Effective electron masses of crystals of space group C2, as calculated

What you see in the table are the effective electron masses of 7 crystals of space group C2, calculated with PBE using GPAW. These calculations use structures that were relaxed with a different method, r2SCAN. The mean atomic mass is just the formula's atomic masses averaged, so it is not an output of the calculations.

| crystal | electron mass (mₑ) | mean atomic mass (u) |
|---|---|---|
| YScSi2O7 | 2.015 | 27.46 |
| YInSi2O7 | 0.468 | 33.81 |
| ScInSiGeO7 | 0.436 | 33.86 |
| Pb3As2O8 | 1.238 | 69.19 |
| In7As2P5 | 0.026 | 79.18 |
| Ta2Pb3O8 | 0.812 | 85.50 |
| HfSnTe2Se2 | 0.564 | 118.39 |

Knowing the mean atomic mass of a crystal here doesn't let you guess its effective electron mass. There is no clear pattern between them. For the 3 crystals that contain indium, the effective electron mass averages 0.310 mₑ, compared with 1.157 mₑ for the remaining ones.